CP2K was used with PBE+D3 for all entries. The table holds maximum zone-centre phonon frequency without LO shift and volume per atom. It covers 10 crystals that contain tellurium.

```json
[
  {"crystal": "Al2TeSe (R3m)", "max. phonon at Γ, no LO shift (cm⁻¹)": 445.87, "volume per atom (Å³)": 28.4},
  {"crystal": "Cd2Hg2TeS3 (P3m1)", "max. phonon at Γ, no LO shift (cm⁻¹)": 280.59, "volume per atom (Å³)": 28.1},
  {"crystal": "Zn3HgTe4 (P3m1)", "max. phonon at Γ, no LO shift (cm⁻¹)": 220.49, "volume per atom (Å³)": 30.5},
  {"crystal": "LiSbTe2 (R-3m)", "max. phonon at Γ, no LO shift (cm⁻¹)": 212.19, "volume per atom (Å³)": 28.2},
  {"crystal": "Cd2TeSe (P3m1)", "max. phonon at Γ, no LO shift (cm⁻¹)": 175.99, "volume per atom (Å³)": 32.1},
  {"crystal": "ZnPbTe2 (P3m1)", "max. phonon at Γ, no LO shift (cm⁻¹)": 167.46, "volume per atom (Å³)": 36.7},
  {"crystal": "BiSbTe3 (R3m)", "max. phonon at Γ, no LO shift (cm⁻¹)": 157.30, "volume per atom (Å³)": 33.9},
  {"crystal": "CdPbTe2 (P3m1)", "max. phonon at Γ, no LO shift (cm⁻¹)": 145.46, "volume per atom (Å³)": 40.5},
  {"crystal": "Bi2Te3 (R-3m)", "max. phonon at Γ, no LO shift (cm⁻¹)": 140.44, "volume per atom (Å³)": 34.9},
  {"crystal": "HgPbTe2 (P3m1)", "max. phonon at Γ, no LO shift (cm⁻¹)": 136.81, "volume per atom (Å³)": 40.9}
]
```

The volume per atom and the maximum zone-centre phonon frequency without LO shift tend to move in opposite directions. A larger volume per atom usually comes with a lower maximum zone-centre phonon frequency without LO shift. Not every pair fits. Al2TeSe has the larger volume per atom, 28.4 Å³ compared with 28.1 Å³ for Cd2Hg2TeS3. Its maximum zone-centre phonon frequency without LO shift, 445.87 cm⁻¹, is higher than the 280.59 cm⁻¹ of Cd2Hg2TeS3. The mean maximum zone-centre phonon frequency without LO shift is 149.91 cm⁻¹ for the 3 crystals that contain lead. It is 233.27 cm⁻¹ for the remaining ones. The top value of the maximum zone-centre phonon frequency without LO shift belongs to Al2TeSe: 445.87 cm⁻¹. The bottom value belongs to HgPbTe2: 136.81 cm⁻¹.